**Calculated ionisation energy and band gap of films that contain oxygen**

The table lists ionisation energy and band gap for 13 films that contain oxygen, calculated with BLYP in Quantum ESPRESSO. Atomic positions and cells were first relaxed with PBE.

| crystal | crystal structure | film | ionisation energy (eV) | band gap (eV) |
|---|---|---|---|---|
| Rb2O(11-20) | R-3m | 10.7 Å | 2.05 | 0.37 |
| YAl2GaO6(0001) | – | 9 Å, Y at the surface | 2.09 | 1.03 |
| ScAl2GaO6(0001) | – | 9 Å, Sc at the surface | 3.60 | 2.33 |
| LaYO3(11-20) | P3m1 | 7.6 Å | 4.03 | 2.82 |
| Al2GaBiO6(0001) | – | 9 Å, Bi at the surface | 4.29 | 3.26 |
| LuYO3(11-20) | P3m1 | 3.6 Å | 4.58 | 2.75 |
| Zr3Hf2O10(100) | – | 9 Å, Hf at the surface | 5.00 | 2.86 |
| Zr3Sn2O10(100) | – | 9 Å, Sn at the surface | 5.64 | 0.58 |
| ZrO2(100) | P4_2/nmc | 7.2 Å | 5.85 | 3.53 |
| Zr3Ti2O10(100) | – | 9 Å, Ti at the surface | 5.88 | 1.66 |
| AlGaO3(0001) | – | 9 Å, Ga at the surface | 6.41 | 3.50 |
| Cu2GeO4(101) | I-42m | 4.1 Å | 6.85 | 0.21 |
| WO3(100) | P4/ncc | 13.4 Å | 8.49 | 1.08 |

ZrO2(100) has the largest band gap in the table, 3.53 eV, and Cu2GeO4(101) the smallest, 0.21 eV. Here the ionisation energy says little about the band gap.